## Numerical experiment: distance to the site's neighbours and change in volume per atom of point defects in crystals that contain titanium

For each of 9 point defects in crystals that contain titanium, the distance to the site's neighbours and change in volume per atom were calculated with LDA in CP2K and entered in the table below.

| crystal | crystal structure | defect | mean distance to neighbours (Å) | change in volume (%) |
|---|---|---|---|---|
| TiS2 | I4_1/amd | Bi-doped, cell of 24 atoms | 2.682 | 6.73 |
| Ti4Ni4Si3Ge | Pm | 25% Sc | 2.725 | 2.93 |
| TiCo2 | cubic Laves | 12.5% Sc | 2.765 | 1.05 |
| Zr4Ti4N5 | P-4m2 | 10% C | 2.182 | 0.63 |
| Ti2CN | P4/mmm | 25% O | 2.149 | 0.19 |
| Ti4ZnPbN2 | P-6m2 | 25% O | 2.067 | 0.04 |
| Ti3Pb | P6_3/mmc | 25% Mg, +1.2% biaxial strain in the (0001) plane | 2.947 | −0.03 |
| TiMoTe2S2 | P-6m2 | P-doped, cell of 24 atoms | 2.446 | −0.86 |
| TiSe2 | CdI2 type | 5.56% P | 2.399 | −1.15 |

No clear relation between the distance to the site's neighbours and the change in volume per atom appears in this table. Dividing the table by whether the crystals contain nitrogen gives a mean distance to the site's neighbours of 2.133 Å for the 3 that do and 2.661 Å for those that do not. Ti3Pb with 25% Mg shows the largest distance to the site's neighbours in the table (2.947 Å), Ti4ZnPbN2 with 25% O the smallest (2.067 Å).